**On the mean nearest-neighbour distance and formation energy of crystals of space group I-42d**

Calculations with MACE-MPA-0 in MACE provide the mean nearest-neighbour distance and formation energy of the 8 crystals of space group I-42d gathered in the table below. Unlike the other columns, the mean atomic mass requires no calculation of this kind, since it is fixed by the formula alone.

| crystal | mean atomic mass (u) | mean nearest-neighbour distance (Å) | formation energy (eV/atom) |
|---|---|---|---|
| Mg2SO | 24 | 2.1252 | -1.9172 |
| AlAgO2 | 42 | 1.9450 | -2.0219 |
| LiBO2 | 12 | 1.6185 | -2.5194 |
| GaInN2 | 53 | 2.0272 | -0.2218 |
| AlAgTe2 | 98 | 2.7048 | -0.3891 |
| CaTiN2 | 29 | 2.0550 | -1.3942 |
| AlAgSe2 | 73 | 2.4922 | -0.6317 |
| AlAgS2 | 50 | 2.3554 | -0.7704 |

The largest mean nearest-neighbour distance in the table belongs to AlAgTe2 and the smallest to LiBO2, the two values being 2.7048 Å and 1.6185 Å. The mean nearest-neighbour distance and the mean atomic mass tend to go together: where the mean nearest-neighbour distance is larger, the mean atomic mass is mostly higher as well. Compare Mg2SO and AlAgO2. Although the mean nearest-neighbour distance of Mg2SO is larger (2.1252 Å against 1.9450 Å), its mean atomic mass (24 u) is lower than the 42 u of AlAgO2. The mean nearest-neighbour distance increases throughout the series AlAgO2 1.9450 Å, AlAgS2 2.3554 Å, AlAgSe2 2.4922 Å, AlAgTe2 2.7048 Å, in which one element descends its group of the periodic table.